I ran PBEsol calculations in VASP for 10 crystals of the WC type that contain aluminium and collected their lattice parameter a and minimum optical phonon frequency in the table below.

| crystal | a (Å) | min. optical phonon at Γ (cm⁻¹) |
|---|---|---|
| AlNi | 2.729 | 224 |
| AlPt | 2.940 | 196 |
| ZnAl | 2.780 | 102 |
| TiAl | 2.845 | 183 |
| TaAl | 2.908 | 173 |
| AlRu | 2.860 | 233 |
| AlCu | 2.756 | 180 |
| VAl | 2.730 | 203 |
| NbAl | 2.912 | 177 |
| LiAl | 2.827 | 211 |

The lattice parameter a ranges from 2.729 Å for AlNi to 2.940 Å for AlPt. In this set, knowing the lattice parameter a of a crystal tells me little about its minimum optical phonon frequency.